**Crystals that contain niobium and their densities of states near the Fermi level**

I calculated the densities of states near the Fermi level of 15 crystals that contain niobium with SCAN, running GPAW, and set out the values in the table below. The atomic positions and cell shapes are those obtained by an earlier relaxation with r2SCAN. Note that only the mean atomic mass is not calculated here: it is determined by the formula. I should add that these calculations say nothing about whether each of these crystals can actually be made. Some are known only from calculations.

\begin{tabular}{lrr}
\hline
crystal & DOS within 0.2 eV of the Fermi level (states/eV per atom) & mean atomic mass (u) \\
\hline
ZrNbNi2 (Pm) & 0.951 & 75.4 \\
NbC (WC type) & 0.800 & 52.5 \\
TiNb2CoCu6 (P4mm) & 0.741 & 67.4 \\
TaNbRe2 (C2/m) & 0.509 & 161.6 \\
HfNbRe2 (C2/m) & 0.496 & 161.0 \\
Nb3Al5 (Pmmm) & 0.495 & 51.7 \\
NbMoC2 (P4/mmm) & 0.456 & 53.2 \\
HfNbW2Si4 (Pmm2) & 0.392 & 93.9 \\
NbGe2 (P6\_222) & 0.387 & 79.4 \\
TaNb3Si3Ge (Pm) & 0.370 & 77.1 \\
TaNbW2Si5 (Cm) & 0.343 & 86.9 \\
NbW2Si5Ge (Cm) & 0.252 & 74.8 \\
NbN (wurtzite) & 0.251 & 53.5 \\
TaNb3As2P2 (C2) & 0.137 & 83.9 \\
NbN (WC type) & 0.090 & 53.5 \\
\hline
\end{tabular}

Between density of states near the Fermi level and mean atomic mass the table shows no evident connection.